Calculated mean nearest-neighbour distance, density of states near the Fermi level, interlayer binding energy and layer spacing of sheets that contain sulfur

For 11 sheets that contain sulfur, the following table gives the mean nearest-neighbour distance, density of states near the Fermi level, interlayer binding energy and layer spacing as calculated with PBE+D3(BJ) in GPAW 26.7.0.

```
crystal                           form  mean nearest-neighbour distance (Å)  DOS within 0.2 eV of the Fermi level (states/eV per atom)  binding energy of the two layers (J/m²)  layer spacing (Å)
B2TeS2           turned 180°, S over B                                2.044                                                        0.3                                   0.4120               9.62
NbSO         parallel, O over a hollow                                2.214                                                        1.2                                   0.4561               5.48
Al2CuS4    parallel, S over a deeper S                                2.262                                                        0.3                                   0.7765              11.82
ZnAl2S4         turned 180°, S over Al                                2.281                                                        0.1                                   0.7224              11.79
VS2        parallel, S over a deeper S                                2.338                                                        0.7                                   0.5892               5.63
TiSeS              parallel, S over Se                                2.453                                                        0.2                                   0.3470               6.34
TaS2       parallel, S over a deeper S                                2.469                                                        0.5                                   0.5589               5.81
NbSeS    turned 180°, Se over a hollow                                2.507                                                        0.9                                   0.5951               5.97
TaSeS       parallel, Se over a hollow                                2.512                                                        0.8                                   0.5508               6.12
TaTeS               parallel, S over S                                2.577                                                        0.7                                   0.6492               6.25
HfTeS        parallel, S over a hollow                                2.666                                                        0.3                                   0.3845               6.57
```

On the whole, the density of states near the Fermi level falls as the layer spacing rises, with some exceptions. An exception is B2TeS2: its layer spacing of 9.62 Å is larger than that of TiSeS (6.34 Å), while its density of states near the Fermi level of 0.3 states/eV per atom is higher than that of TiSeS (0.2 states/eV per atom). TiSeS and TaTeS have nearly the same layer spacing, 6.34 Å and 6.25 Å, but their density of states near the Fermi level differs clearly: 0.2 states/eV per atom against 0.7 states/eV per atom.